The table lists the defect formation energy, gap between filled and empty levels and outward shift of the neighbours of 9 point defects in crystals that contain antimony. All values were calculated with PBEsol in the unnamed code.

```
crystal,crystal structure,defect,defect formation energy (eV),gap between filled and empty levels (eV),mean outward shift of neighbours (Å)
Al3SbAs2,P3m1,"As-on-Sb antisite, cell of 54 atoms",-0.8,0.741,-0.13
Bi4Sb2Te9,–,"Bi-on-Sb antisite, sheet, cell of 30 atoms",-0.3,0.805,0.06
CoSbS,P2_13,"S-on-Sb antisite, cell of 24 atoms",0.4,0.000,-0.16
AlGaInSb2P,C222_1,"Sb-on-P antisite, cell of 24 atoms",0.5,0.219,0.19
Sb4Te5Se,Cm,"Te vacancy (site 1 of 5), cell of 29 atoms",1.3,0.182,-0.14
ZrHf2Ni4Sb4,I-42m,"Ni vacancy, cell of 32 atoms",1.4,0.397,-0.04
AlGa3Sb4,Cm,"Sb vacancy (site 1 of 6), cell of 31 atoms",2.7,0.000,-0.33
Al6Sb3AsP2,Pmm2,"Al vacancy (site 6 of 6), cell of 47 atoms",3.0,0.000,-0.26
Al4SbAs3,P-42m,"Al vacancy, +1.5% biaxial strain in the (001) plane, cell of 63 atoms",3.3,0.000,-0.28
```

There is a broad trend in the table. A larger outward shift of the neighbours tends to go with a larger gap between filled and empty levels, though not in every case. Compare the Sb-on-P antisite in AlGaInSb2P with the As-on-Sb antisite in Al3SbAs2. With 0.19 Å against -0.13 Å, the Sb-on-P antisite in AlGaInSb2P has the larger outward shift of the neighbours. Its gap between filled and empty levels, however, is smaller, at 0.219 eV against 0.741 eV. These energies are for neutral defects. The pure elements serve as the source and sink of atoms.